Table of band gaps for crystals that contain barium

Calculated values of band gaps for 17 crystals that contain barium follow. Method: PBE, program: CP2K. The calculations used structures previously relaxed with r2SCAN. Unlike the other columns, mean atomic mass follows directly from the formula.

| crystal | structure | band gap (eV) | mean atomic mass (u) |
|---|---|---|---|
| Ba2PbBiO6 | C2/m | 0.00 | 78.68 |
| Ba3HfPb2O9 | P4/mmm | 0.00 | 76.59 |
| BaSrHf2O6 | P4/mmm | 3.68 | 67.79 |
| BaCu2S2 | I4/mmm | 0.31 | 65.71 |
| Ba4Zr2HfPbO12 | I4/mmm | 2.60 | 65.47 |
| BaClF | P4/nmm | 5.86 | 63.93 |
| Ba4Hf2TiNbO12 | I4/mmm | 0.00 | 61.95 |
| Ba3ZrTi2S9 | P4mm | 0.00 | 59.17 |
| BaSrTiPbO6 | Pmm2 | 1.30 | 57.60 |
| BaNaNbBiO6 | F-43m | 0.00 | 55.82 |
| BaCaZrHfO6 | Pm | 3.61 | 54.31 |
| BaTiO3 | cubic perovskite | 1.72 | 46.64 |
| BaSnF6 | P2/m | 0.89 | 46.25 |
| BaSrNbAlO6 | I4/mmm | 0.48 | 44.08 |
| BaSrTi2O6 | Amm2 | 1.93 | 41.67 |
| BaSr3Nb2Al2O12 | I4mm | 0.52 | 41.60 |
| BaSi6N8 | Imm2 | 3.32 | 27.86 |

Band gap and mean atomic mass look unrelated across these entries. 4 entries contain niobium. Their band gap averages 0.25 eV, compared with 1.94 eV for the others.